Calculated change in volume per atom, maximum gap near the Fermi level and distance to the site's neighbours for point defects in crystals that contain sulfur

We ran HSE06 calculations in the unnamed code for 11 point defects in crystals that contain sulfur, and the table shows the resulting change in volume per atom, maximum gap near the Fermi level and distance to the site's neighbours.

\begin{tabular}{lrrrrr}
\hline
crystal & crystal structure & defect & change in volume (\%) & max. gap near the Fermi level (eV) & mean distance to neighbours (Å) \\
\hline
SnS & Pnma & Rh-doped, cell of 32 atoms & -2.3 & 0.682 & 2.414 \\
Cu3AsS4 & Pmn2\_1 & Ni-doped, cell of 32 atoms & -1.0 & 0.783 & 2.217 \\
In2S3 & R-3c & I-doped, cell of 30 atoms & 5.1 & 1.061 & 3.178 \\
Sr2ZnCu2S2O2 & I4/mmm & 25\% Cl & 5.3 & 1.246 & 2.919 \\
CuInS2 & I-42d & 10\% Ga & -1.2 & 1.360 & 2.311 \\
SnS2 & Fd-3m & I-doped, cell of 48 atoms & 1.3 & 1.951 & 3.009 \\
ZnS & zinc blende & 6.25\% Rh & 0.4 & 2.144 & 2.393 \\
BaAl2Se2S2 & Cccm & 6.25\% As & 0.1 & 2.482 & 2.460 \\
AlAgS2 & P3m1 & Zn-doped, cell of 36 atoms & -0.1 & 2.695 & 2.463 \\
Mg2AlAgS4 & I-42m & Ca-doped, cell of 64 atoms & 1.0 & 3.487 & 2.669 \\
GeS2 & I-42d & Se-doped, cell of 48 atoms & 0.5 & 3.671 & 2.350 \\
\hline
\end{tabular}

The distance to the site's neighbours spans from 2.217 Å for Ni-doped Cu3AsS4 up to 3.178 Å for I-doped In2S3. On the whole, distance to the site's neighbours and change in volume per atom rise together here: a larger distance to the site's neighbours usually comes with a larger change in volume per atom. The trend does not hold for Zn-doped AlAgS2 and Se-doped GeS2. Zn-doped AlAgS2 has a larger distance to the site's neighbours than Se-doped GeS2 (2.463 Å and 2.350 Å). Its change in volume per atom of -0.1 % is still smaller than the 0.5 % of Se-doped GeS2.